# Crystals of space group P6/mmm: product of resistivity and mean free path, c-axis Drude plasma energy and mean nearest-neighbour distance

Here we look at 10 crystals of space group P6/mmm. For each one, the table gives the product of resistivity and mean free path, c-axis Drude plasma energy and mean nearest-neighbour distance, calculated with r2SCAN using the unnamed code.

\begin{tabular}{lrrr}
\hline
crystal & resistivity × mean free path (×10⁻¹⁶ Ω m²) & c-axis Drude plasma energy (eV) & mean nearest-neighbour distance (Å) \\
\hline
NbC2 & 4.5 & 10.3 & 2.03 \\
TaC2 & 4.6 & 9.8 & 2.05 \\
LiCu2 & 8.3 & 8.7 & 2.42 \\
CaCu5 & 9.5 & 8.3 & 2.55 \\
SrGa2Ir3 & 11.1 & 8.1 & 2.65 \\
CaZn5 & 11.8 & 7.0 & 2.67 \\
InNi3Sn2 & 17.0 & 6.4 & 2.61 \\
YSi2 & 8.0 & 5.3 & 2.60 \\
NbAl2 & 11.4 & 5.0 & 2.66 \\
SrGa2 & 21.2 & 2.7 & 2.81 \\
\hline
\end{tabular}

Of all the crystals in the table, SrGa2 has the largest mean nearest-neighbour distance, at 2.81 Å, and NbC2 has the smallest mean nearest-neighbour distance, at 2.03 Å. There is a tendency in the table: where the mean nearest-neighbour distance is larger, the product of resistivity and mean free path is usually larger as well. It is a tendency, not a strict law, so some crystals may not follow it.

NbAl2 does not follow this pattern. Its mean nearest-neighbour distance of 2.66 Å is larger than the 2.61 Å of InNi3Sn2, yet its product of resistivity and mean free path, 11.4 ×10⁻¹⁶ Ω m², is smaller than that of InNi3Sn2 (17.0 ×10⁻¹⁶ Ω m²). Looking only at the mean nearest-neighbour distance, we could hardly tell InNi3Sn2 (2.61 Å) from YSi2 (2.60 Å). Their product of resistivity and mean free path, however, is clearly different, with 17.0 ×10⁻¹⁶ Ω m² for InNi3Sn2 and 8.0 ×10⁻¹⁶ Ω m² for YSi2.